### Volume per atom and lattice parameter c for a set of crystals of space group P2_1/m that contain nitrogen

Each row gives the calculated volume per atom and lattice parameter c of one of 9 crystals of space group P2_1/m that contain nitrogen (r2SCAN, VASP).

```
crystal  volume per atom (Å³)  c (Å)
BaCSNCl                  23.5   8.72
Si2SnN4                  12.3   8.10
YIn3N4                   13.2  11.05
Si2PbN4                  12.9   8.30
Zr3CN2                   12.4   8.01
Sc3GaN4                  11.0  10.38
Si2GeN4                  11.1   7.78
YSc2N3                   12.5   8.04
Sc3InN4                  11.8  10.66
```

- BaCSNCl has the largest volume per atom in the table, 23.5 Å³, and Sc3GaN4 the smallest, 11.0 Å³.
- The volume per atom does not follow the lattice parameter c in any clear way here.
- Replacing one element by the next in its group raises the volume per atom each time: Si2GeN4 11.1 Å³, Si2SnN4 12.3 Å³, Si2PbN4 12.9 Å³.